### Calculated effective hole mass, minimum direct gap and effective electron mass of crystals of two elements

The following table holds the effective hole mass, minimum direct gap and effective electron mass of 11 crystals of two elements. The values come from calculations in GPAW with GLLB-SC. Before these calculations, all structures had been relaxed with r2SCAN+rVV10. The column of mean atomic mass is derived from the formula alone.

```
crystal,hole mass (mₑ),minimum direct gap (eV),mean atomic mass (u),electron mass (mₑ)
PbTe (Cmcm),0.2,1.68,167,0.21
PbS (P6_3mc),0.5,1.07,120,0.25
PbO (Pbcm),5.9,4.09,112,0.37
SnSe (Pnma),0.3,1.45,99,0.22
B2Te3 (R-3c),0.4,0.81,81,0.24
SnO (Pmn2_1),0.8,3.11,67,0.36
Se2C (Pa-3),1.3,3.72,57,1.84
B2Se3 (R-3c),0.5,1.91,52,0.39
GeO (P4/nmm),1.8,3.07,44,0.32
MoO3 (Pnma),1.7,4.32,36,1.19
AlN (P6_3/mmc),2.4,4.65,20,0.34
```

Across the table, the minimum direct gap mostly increases with the effective electron mass. The tendency does not hold for Se2C compared with AlN. Although the effective electron mass of Se2C is larger, at 1.84 mₑ against 0.34 mₑ, its minimum direct gap of 3.72 eV is smaller than the 4.65 eV of AlN. Se2C shows the largest effective electron mass in the table, 1.84 mₑ. The smallest effective electron mass, 0.21 mₑ, belongs to PbTe.